Below are the densities of 10 crystals that contain hafnium. None of these numbers are measured. They come from PBE calculations done in VASP. The average atomic mass is just a consequence of the composition, so it is not an output of the calculations.

| crystal | mean atomic mass (u) | density (g/cm³) |
|---|---|---|
| HfPdSe4 (P-3m1) | 100 | 6.2 |
| Zr3HfS8 (P2/m) | 59 | 3.7 |
| Hf3Br (P-6m2) | 154 | 11.8 |
| HfOs3W (Pm-3m) | 187 | 15.0 |
| HfSi2N2 (P-3m1) | 53 | 6.7 |
| YHfF3 (cubic perovskite) | 65 | 6.3 |
| Hf5PbO2 (Cmmm) | 141 | 9.2 |
| Hf2NbI (P4/mmm) | 144 | 10.1 |
| HfB2 (P4_2/nmc) | 67 | 9.5 |
| HfSeS4 (P4/mmm) | 64 | 3.8 |

On the whole, the density rises along with the mean atomic mass: where the mean atomic mass is higher, the density is usually higher too. HfPdSe4 and HfSi2N2 are a case where the trend breaks. Although HfPdSe4 has the higher mean atomic mass, at 100 u versus 53 u, its density is lower, at 6.2 g/cm³ versus 6.7 g/cm³. HfPdSe4 ends up less dense even though its atoms weigh more on average. They are simply spread out more, with a volume per atom of 26.7 Å³ against 13.0 Å³ for HfSi2N2. Because density is mean atomic mass over volume per atom, this is enough to put HfPdSe4 below HfSi2N2. The highest density in the table belongs to HfOs3W (15.0 g/cm³), and the lowest to Zr3HfS8 (3.7 g/cm³).